The shear modulus and minimum optical phonon frequency of 14 crystals of space group Cm were calculated with MACE-MPA-0+D3(BJ). The program was MACE 0.3.16. The results are in the table. The mean atomic mass does not come from the calculations. It is found from the formula alone.

```
crystal       shear modulus (GPa)  min. optical phonon at Γ (cm⁻¹)  mean atomic mass (u)
Bi4TeSe4O                   12.27                               27                   130
GeSnBi4Te8                  16.52                               36                   146
Bi2Sb2Te4SeS                17.45                               40                   128
GaIn3Se4                    15.58                               45                    91
BiSb3S6                     14.79                               50                    77
Ga5InAs5P                   32.71                               55                    72
Ge2AsP                      28.64                               58                    63
MgZnCd2O4                   25.94                               62                    47
Hf2TiVO8                    41.58                               74                    49
Sc2HfSiO7                   42.92                               87                    37
GdAlGa2O6                   61.21                               88                    42
Mg2ScGa3O8                  59.21                               99                    31
Mo3Se2S4                    48.07                              110                    64
Mg2TiSiO6                   63.22                              137                    22
```

The minimum optical phonon frequency and the shear modulus mostly rise together. A crystal with a higher minimum optical phonon frequency usually has a higher shear modulus. Not every pair follows the trend. Take BiSb3S6 and GeSnBi4Te8, with a minimum optical phonon frequency of 50 cm⁻¹ and 36 cm⁻¹. The shear modulus values are 14.79 GPa and 16.52 GPa. So the shear modulus of BiSb3S6 is lower, against the trend. A calculation like this does not show that a crystal can be made. Some of these crystals exist only on paper.